Using VASP at the r2SCAN level, we obtained the net spin moment per atom and band gap on the k-point mesh of 21 crystals that contain sodium, as listed below. For the geometries, we relied on an earlier relaxation with PBE+U. Zero stands for any gap under 0.1 eV.

| crystal | structure | net moment per atom (μB) | gap on the k-point mesh (eV) |
|---|---|---|---|
| NaMn6TlO12 | P2 | 1.00 | 0.12 |
| KNa2Mn2O4 | Cmcm | 0.78 | 0.00 |
| Na2Cr6O13 | C2/m | 0.57 | 0.00 |
| Na2FeGeO4 | Pmn2_1 | 0.50 | 0.00 |
| Na2Cr3GaO8 | C2/c | 0.50 | 0.19 |
| Cs2NaMnF6 | C2/m | 0.40 | 0.81 |
| NaV2CrO7 | P2/c | 0.27 | 1.48 |
| NaMgVF6 | P-31c | 0.22 | 1.11 |
| Na4Ti3Cr2O12 | P1 | 0.19 | 0.42 |
| Na2MnFeO3 | P2_12_12_1 | 0.14 | 0.00 |
| Na2V2NiF14 | C2/m | 0.11 | 0.28 |
| Na3V2Ag2F13 | C2/m | 0.10 | 0.23 |
| NaLi2VO3 | P4_2/mnm | 0.02 | 0.00 |
| Na2Mn2Si2O7 | Ama2 | 0.00 | 2.68 |
| Na2GaNiF7 | Imma | 0.00 | 3.37 |
| NaCoAg2O3 | P4_2/mnm | 0.00 | 0.49 |
| Na4LiCoO4 | Pmn2_1 | 0.00 | 0.99 |
| Na2VTeO6 | R3 | 0.00 | 0.92 |
| Na4Ti3Mn2O12 | P-3 | 0.00 | 2.03 |
| Na3TaMn2O6 | Fddd | 0.00 | 2.67 |
| Na4FeAuO5 | Cmcm | 0.00 | 1.92 |

There is a clear tendency for the band gap on the k-point mesh to be smaller in crystals whose net spin moment per atom is larger. For Cs2NaMnF6 and NaLi2VO3, the trend does not hold: the net spin moment per atom is 0.40 μB for Cs2NaMnF6 and 0.02 μB for NaLi2VO3, whereas the band gap on the k-point mesh is 0.81 eV and 0.00 eV, respectively, so the band gap on the k-point mesh of Cs2NaMnF6 is larger.

Some of these crystals exist only on paper, and calculations of this kind cannot tell whether all of them can be made.